### Table of mean nearest-neighbour distance, density and degree of spin polarisation near the Fermi level for crystals that contain rhenium

In this experiment the mean nearest-neighbour distance, density and degree of spin polarisation near the Fermi level of 13 crystals that contain rhenium were computed with PBE, and VASP was used for all runs. The table collects the results.

```
crystal	mean nearest-neighbour distance (Å)	density (g/cm³)	degree of spin polarisation (%)
YFe2ReSi2 (Cmmm)	2.497	8.19	28.36
FeNiPtRe (Pmmm)	2.588	15.71	9.44
Ru2ReSi (Heusler)	2.624	12.43	35.62
FeCuRe2 (Pmm2)	2.628	15.26	5.74
Sr2ZnReO6 (Fm-3m)	2.129	6.72	91.32
BaSrMgReO6 (F-43m)	2.143	6.69	77.89
Ni2ReSn (Heusler)	2.642	12.35	9.52
FeCoNiRe (Pmmm)	2.499	12.93	4.90
Sr2MnReSb4 (I-4m2)	2.957	6.97	10.35
Sr2MgReS6 (I4/m)	2.517	4.38	46.22
Ba2InReO6 (Fm-3m)	2.200	7.73	99.98
Mn5Pt2Re (P4/mmm)	2.629	13.48	6.00
RuRe (CsCl type)	2.672	16.25	7.81
```

The degree of spin polarisation near the Fermi level and the density move mostly in opposite directions: a higher degree of spin polarisation near the Fermi level usually goes with a lower density. The tendency does not hold for FeNiPtRe compared with FeCoNiRe. With 9.44 % its degree of spin polarisation near the Fermi level is higher than the 4.90 % of FeCoNiRe, while its density of 15.71 g/cm³ is higher than 12.93 g/cm³. If only the 3 crystals that contain oxygen are taken, the mean degree of spin polarisation near the Fermi level is 89.73 %. For the crystals that remain it is 16.40 %.

Volumes calculated with PBE tend to be slightly larger than measured ones, which makes the densities slightly too low.